## Crystals that contain aluminium compared by density, mean nearest-neighbour distance and formation energy

The following values of the density, mean nearest-neighbour distance and formation energy refer to 13 crystals that contain aluminium and were obtained from PET-OMat-S calculations performed with UPET. The column giving the mean atomic mass follows from the formula and therefore carries no computational uncertainty.

| crystal | mean atomic mass (u) | density (g/cm³) | mean nearest-neighbour distance (Å) | formation energy (eV/atom) |
|---|---|---|---|---|
| AlBPN (Cm) | 20.69 | 2.870 | 1.803 | −0.389 |
| AlCuIN (R3m) | 57.86 | 5.128 | 2.114 | 0.210 |
| YScAl2N4 (Pmmm) | 30.48 | 4.523 | 2.196 | −1.242 |
| Al5Co4Au (Cm) | 56.76 | 6.893 | 2.429 | −0.343 |
| Al6As5P (P31m) | 47.29 | 3.405 | 2.442 | −0.501 |
| GaAlAs2 (C222) | 61.64 | 4.322 | 2.484 | −0.405 |
| Al2In7Ni6 (R3) | 80.66 | 7.762 | 2.553 | −0.223 |
| Mn2Al2GaGe (P4mm) | 51.03 | 5.663 | 2.556 | −0.211 |
| AlNiRuW (F-43m) | 92.65 | 11.309 | 2.605 | 0.037 |
| Al2GaInSe4 (I222) | 69.30 | 4.539 | 2.608 | −0.475 |
| LiAl2Pd (Heusler) | 41.83 | 4.890 | 2.642 | −0.645 |
| Al2In3Sb5 (Imm2) | 100.72 | 4.946 | 2.752 | −0.118 |
| AlPb (R-3m) | 117.09 | 7.533 | 3.249 | 0.292 |

The highest formation energy in the table belongs to AlPb (0.292 eV/atom), the lowest to YScAl2N4 (−1.242 eV/atom). In general, a higher mean atomic mass goes together with a higher formation energy in this set, although the relation is not strict. The tendency does not hold for Al2GaInSe4 and Mn2Al2GaGe. With a mean atomic mass of 69.30 u, Al2GaInSe4 exceeds Mn2Al2GaGe (51.03 u) in this respect, but its formation energy of −0.475 eV/atom is lower than that of Mn2Al2GaGe, which is −0.211 eV/atom.